Calculated volume per atom, formation energy and density for crystals of space group I-4m2

Volume per atom, formation energy and density of 14 crystals of space group I-4m2, from PBE+D3(BJ) calculations in VASP 6.6.1. Mean atomic mass follows from the formula, not from the calculations.

\begin{tabular}{lrrrr}
\hline
crystal & volume per atom (Å³) & formation energy (eV/atom) & density (g/cm³) & mean atomic mass (u) \\
\hline
Ti2SiO2 & 15.68 & -1.55 & 3.301 & 31.2 \\
Ti2GeO2 & 16.08 & -1.60 & 4.139 & 40.1 \\
MgZnBiSbN4 & 12.36 & 0.21 & 8.000 & 59.6 \\
Ti2AlPd3Cl2 & 18.28 & -0.69 & 5.824 & 64.1 \\
Zn2BiSbN4 & 12.36 & 0.50 & 8.694 & 64.7 \\
GeSn2O2 & 19.71 & -0.50 & 5.762 & 68.4 \\
GaIn2As2P & 25.62 & -0.21 & 5.187 & 80.0 \\
Ti2AlPd3I2 & 20.63 & -0.56 & 7.000 & 87.0 \\
AlGa2Pd3I2 & 20.34 & -0.51 & 7.547 & 92.4 \\
Y2AlPd3I2 & 25.11 & -0.92 & 6.430 & 97.2 \\
In3Sb2P & 31.74 & -0.03 & 5.398 & 103.2 \\
AlIn2Pd3I2 & 22.59 & -0.46 & 7.625 & 103.7 \\
AlPd3Bi2Cl2 & 21.78 & -0.48 & 7.958 & 104.4 \\
AlPd3Bi2I2 & 24.52 & -0.40 & 8.618 & 127.3 \\
\hline
\end{tabular}

Mostly, a crystal with a larger volume per atom also has a higher mean atomic mass. Against the trend, GaIn2As2P has a larger volume per atom than AlPd3Bi2Cl2, 25.62 Å³ against 21.78 Å³, while its mean atomic mass of 80.0 u is lower than the 104.4 u of AlPd3Bi2Cl2. Crystals that contain indium (3 of them) average 26.65 Å³ in volume per atom, against 18.80 Å³ for the others.